### Calculated Debye temperature, density and volume per atom for crystals of four elements

This table gives calculated values of the Debye temperature, density and volume per atom for 9 crystals of four elements, obtained with HSEsol in the unnamed code. The mean atomic masses are determined by the formulas, not by the calculations.

<table>
<tr><th>crystal</th><th>structure</th><th>mean atomic mass (u)</th><th>elastic Debye temperature (K)</th><th>density (g/cm³)</th><th>volume per atom (Å³)</th></tr>
<tr><td>LiAl2AgS4</td><td>I-4</td><td>37.13</td><td>341.26</td><td>3.076</td><td>20.05</td></tr>
<tr><td>LiAl2AgSe4</td><td>I-4</td><td>60.58</td><td>249.57</td><td>4.319</td><td>23.29</td></tr>
<tr><td>LiAl2AgTe4</td><td>I-4</td><td>84.90</td><td>199.96</td><td>4.792</td><td>29.42</td></tr>
<tr><td>MgZnGe2As4</td><td>I-4</td><td>66.83</td><td>317.60</td><td>4.796</td><td>23.14</td></tr>
<tr><td>Ga2Cu2SeS3</td><td>C2</td><td>55.21</td><td>348.83</td><td>4.817</td><td>19.03</td></tr>
<tr><td>GaCuSeS</td><td>Cc</td><td>61.08</td><td>326.62</td><td>5.127</td><td>19.78</td></tr>
<tr><td>Sr2ScRuO6</td><td>Fm-3m</td><td>41.73</td><td>617.75</td><td>5.624</td><td>12.32</td></tr>
<tr><td>HfZn3Al2Ga</td><td>C2/m</td><td>71.19</td><td>372.94</td><td>6.679</td><td>17.70</td></tr>
<tr><td>HfZn3AlGa2</td><td>C2/m</td><td>77.29</td><td>354.37</td><td>7.283</td><td>17.62</td></tr>
</table>

The Debye temperature ranges from 199.96 K for LiAl2AgTe4 to 617.75 K for Sr2ScRuO6. As a rule, a larger volume per atom goes with a lower Debye temperature, though not in every case. The tendency does not hold for LiAl2AgS4 and GaCuSeS. The volume per atom of LiAl2AgS4, 20.05 Å³, is larger than that of GaCuSeS, 19.78 Å³, but its Debye temperature, 341.26 K, is higher than the 326.62 K of GaCuSeS. Of the crystals in the table, 3 contain lithium. Their mean Debye temperature is 263.60 K, against 389.69 K for the remaining crystals.

These calculations say nothing about whether each crystal can be made. Some of the crystals exist only on paper.